# Computed minimum direct gap and lattice parameter a in crystals of space group I-42m that contain selenium

For 7 crystals of space group I-42m that contain selenium, the minimum direct gap and lattice parameter a were calculated with PBEsol, using the unnamed plane-wave code. The values are collected below.

| crystal | minimum direct gap (eV) | a (Å) |
|---|---|---|
| ZrZnCu2Se4 | 0.778 | 5.69 |
| ZnAl2Se4 | 2.017 | 5.41 |
| Mg2GaCuSe4 | 0.939 | 5.74 |
| Zn2GaAgSe4 | 0.689 | 5.77 |
| Al4GeSb2Se | 0.666 | 5.95 |
| HfZnCu2Se4 | 0.945 | 5.68 |
| AlCd2AuSe4 | 0.152 | 5.95 |

- Sorting by lattice parameter a roughly sorts by minimum direct gap as well, but in the opposite direction.
- One case against the tendency: Mg2GaCuSe4 has a lattice parameter a of 5.74 Å and ZrZnCu2Se4 one of 5.69 Å, but the minimum direct gap of Mg2GaCuSe4 (0.939 eV) is larger than that of ZrZnCu2Se4 (0.778 eV).
- The 4 crystals that contain zinc have a mean minimum direct gap of 1.107 eV, the others one of 0.586 eV.